The following table holds maximum shift of a host atom, outward shift of the neighbours and defect formation energy of 9 platinum vacancies, as computed with PET-MAD-S 1.6 in UPET.

```
crystal      crystal structure                                      defect  max. shift of a host atom (Å)  mean outward shift of neighbours (Å)  defect formation energy (eV)
PtSb2                     Pa-3                Pt vacancy, cell of 23 atoms                           0.13                                 -0.10                         1.734
MgPtSb            half-Heusler                Pt vacancy, cell of 23 atoms                           0.12                                 -0.05                         1.759
ZrPt3Si4                    Pm  Pt vacancy (site 1 of 3), cell of 31 atoms                           1.41                                 -0.18                         1.629
ZrPtSi                    Pnma                Pt vacancy, cell of 23 atoms                           0.10                                 -0.06                         2.981
Cu4Pt                     Immm                Pt vacancy, cell of 34 atoms                           0.09                                 -0.05                         1.091
Pd2Pt                    P-3m1                Pt vacancy, cell of 23 atoms                           0.09                                 -0.04                         1.053
PtSb                 NiAs type                Pt vacancy, cell of 31 atoms                           0.15                                 -0.04                        -0.209
Sr4AuPt3As4               Pmm2  Pt vacancy (site 2 of 3), cell of 23 atoms                           0.06                                  0.06                         1.010
AlPtMo6                   Pm-3                Pt vacancy, cell of 31 atoms                           0.04                                 -0.04                         4.409
```

The Pt vacancy in Sr4AuPt3As4 has the largest outward shift of the neighbours in the table, at 0.06 Å, and the Pt vacancy in ZrPt3Si4 the smallest, at -0.18 Å. The table shows the maximum shift of a host atom mostly running against the outward shift of the neighbours: larger outward shift of the neighbours, smaller maximum shift of a host atom. Compare the Pt vacancy in PtSb with the Pt vacancy in ZrPtSi: the outward shift of the neighbours of the Pt vacancy in PtSb is larger (-0.04 Å against -0.06 Å), and still its maximum shift of a host atom is larger, at 0.15 Å against 0.10 Å.

Each defect is neutral, and its energy counts atoms exchanged with the pure elements.